### Crystals of 5 elements compared by band gap, volume per atom and density

The following table gives calculated band gap, volume per atom and density for 10 crystals of 5 elements. The calculations used r2SCAN and were carried out in the unnamed code. Unlike the other columns, the mean atomic mass needs no calculation, since the formula alone determines it.

```
crystal                band gap (eV)  mean atomic mass (u)  volume per atom (Å³)  density (g/cm³)
SrHfSnPbO6 (Pmmm)                3.9                    69                  13.7             8.31
CdAu2PbTeS3 (Cm)                 0.0                   117                  27.2             7.16
BaSrZrPbO6 (Pmm2)                2.2                    62                  15.0             6.88
Y4Cu4Se3SO4 (I4mm)               1.8                    59                  16.1             6.09
BaSrTiNbO6 (Pmmm)                0.0                    46                  12.9             5.93
ScTaVAlO8 (I-4)                  2.6                    36                  10.2             5.88
Ca6Ag6SbAsP4 (P-6)               0.0                    67                  21.0             5.30
Ba4Mg2In2SiGe3 (Fmm2)            0.0                    89                  31.3             4.74
Al5GaAs3P2N (Cm)                 0.4                    42                  19.8             3.54
NaLiH4Cl2O2 (Cmcm)               5.9                    14                  12.5             1.82
```

Sorting by volume per atom and by mean atomic mass gives broadly similar orders, since crystals with a larger volume per atom tend to have a higher mean atomic mass. When Al5GaAs3P2N and SrHfSnPbO6 are compared, the tendency is reversed: Al5GaAs3P2N has the larger volume per atom, 19.8 Å³ against 13.7 Å³, yet its mean atomic mass is lower, 42 u against 69 u.